For 14 crystals of space group Cm I calculated the density, mean nearest-neighbour distance, formation energy and density of states near the Fermi level with PBEsol, using VASP. The results are in the table.

| crystal | density (g/cm³) | mean nearest-neighbour distance (Å) | formation energy (eV/atom) | DOS within 0.2 eV of the Fermi level (states/eV per atom) |
|---|---|---|---|---|
| Nb3CrC2N2 | 7.72 | 2.119 | −0.6475 | 0.35 |
| W3Mo2C5 | 13.00 | 2.185 | −0.2306 | 0.18 |
| Zn2Al5Cu3 | 5.22 | 2.477 | −0.0786 | 0.27 |
| GaIn4Sb4N | 6.03 | 2.492 | 0.0255 | 0.11 |
| Co2NiRu | 10.37 | 2.469 | 0.1310 | 1.47 |
| TaNbW2Si5 | 9.83 | 2.562 | −0.3452 | 0.40 |
| Nb3AlC2N2 | 6.96 | 2.147 | −0.5921 | 0.39 |
| Ti2Nb2MoN5 | 7.51 | 2.105 | −1.3552 | 0.42 |
| Pt3W2Ge | 18.90 | 2.666 | −0.1280 | 0.57 |
| Al2Ga2SbN3 | 4.44 | 1.986 | −0.4260 | 0.17 |
| GePb4C | 8.84 | 2.372 | 0.6074 | 0.35 |
| Al2B3SbN4 | 4.32 | 1.675 | −0.5783 | 0.14 |
| Bi2Sb2P3I3 | 6.18 | 2.706 | 0.0740 | 0.31 |
| AlMoB3 | 5.11 | 1.974 | −0.0811 | 0.07 |

- There was a general tendency for a higher density of states near the Fermi level to go with a higher density.
- Nb3AlC2N2 and W3Mo2C5 did not fit this. The density of states near the Fermi level of Nb3AlC2N2 was higher (0.39 states/eV per atom against 0.18 states/eV per atom), but its density was lower, 6.96 g/cm³ against 13.00 g/cm³.
- The lowest density of states near the Fermi level belonged to AlMoB3 (0.07 states/eV per atom) and the highest density of states near the Fermi level to Co2NiRu (1.47 states/eV per atom).